The table holds 14 crystals of space group R3m that contain tellurium. It lists their density, mean nearest-neighbour distance and band gap. Quantum ESPRESSO was used to compute these with PBE. The mean atomic mass does not come from the calculations. The formula fixes it.

| crystal | density (g/cm³) | mean atomic mass (u) | mean nearest-neighbour distance (Å) | band gap (eV) |
|---|---|---|---|---|
| Be2Cd2Te3Se | 5.292 | 88.08 | 2.482 | 0.81 |
| ZnCd3TeSe3 | 5.361 | 95.89 | 2.601 | 0.48 |
| Zn2Cd2Te3Se | 5.434 | 102.17 | 2.655 | 0.44 |
| Cd5Te2Se2S | 5.291 | 100.73 | 2.687 | 0.00 |
| Hg5Te2Se2S | 7.414 | 144.82 | 2.710 | 0.00 |
| CuSbTe2 | 5.600 | 110.13 | 2.713 | 0.00 |
| Mg2BeHg2Te5 | 5.498 | 109.68 | 2.730 | 0.23 |
| Hg2TeSe | 7.447 | 151.94 | 2.754 | 0.00 |
| Cd4Te3Se | 5.450 | 113.93 | 2.798 | 0.28 |
| AgInTe2 | 5.627 | 119.47 | 2.801 | 0.00 |
| ZnCd2Hg2Te5 | 6.262 | 132.94 | 2.815 | 0.00 |
| GeTe | 5.907 | 100.11 | 2.849 | 0.53 |
| Cd6HgTe7 | 5.746 | 126.30 | 2.871 | 0.19 |
| HgCdTe2 | 6.449 | 142.05 | 2.872 | 0.00 |

The mean atomic mass mostly grows with the density. A few crystals may break this pattern. GeTe and Cd4Te3Se go against this tendency. GeTe has the higher density, 5.907 g/cm³ against 5.450 g/cm³. Yet its mean atomic mass is lower, 100.11 u against 113.93 u. Compare Cd4Te3Se with GeTe. Each atom of Cd4Te3Se occupies 34.71 Å³. Each atom of GeTe occupies 28.14 Å³. This difference more than makes up for the heavier atoms of Cd4Te3Se. It is the reason Cd4Te3Se is less dense. Split the table by whether the crystals contain mercury. The 6 that do have a mean density of 6.469 g/cm³. The rest have 5.495 g/cm³.

PBE usually gives volumes slightly larger than measured. Its densities are therefore slightly too low.